This table holds calculated values of band gaps for 10 crystals of space group P4/mmm that contain oxygen. The calculations used PW91 and were run in FLEUR. The crystal structures had been relaxed with PBEsol before these calculations. No calculation was needed for the mean atomic mass, which follows from the formula.

\begin{tabular}{lrr}
\hline
crystal & mean atomic mass (u) & band gap (eV) \\
\hline
SrCa2PbO & 78.2 & 0.00 \\
BaSrMo2O6 & 51.3 & 0.00 \\
Ti2SnPbO6 & 51.8 & 1.25 \\
TiSnPb2O6 & 67.7 & 1.86 \\
Sr2TiSnO6 & 43.8 & 1.96 \\
HfAl2PbO6 & 53.6 & 2.29 \\
ZrSnPb2O6 & 72.0 & 2.42 \\
HfSnPb2O6 & 80.8 & 2.52 \\
Sr2ZrSnO6 & 48.1 & 2.80 \\
BaSrHf2O6 & 67.8 & 3.76 \\
\hline
\end{tabular}

We find no clear link between the mean atomic mass and the band gap for this set of crystals. TiSnPb2O6 and BaSrHf2O6 have nearly the same mean atomic mass, 67.7 u and 67.8 u, but clearly different band gaps, 1.86 eV and 3.76 eV.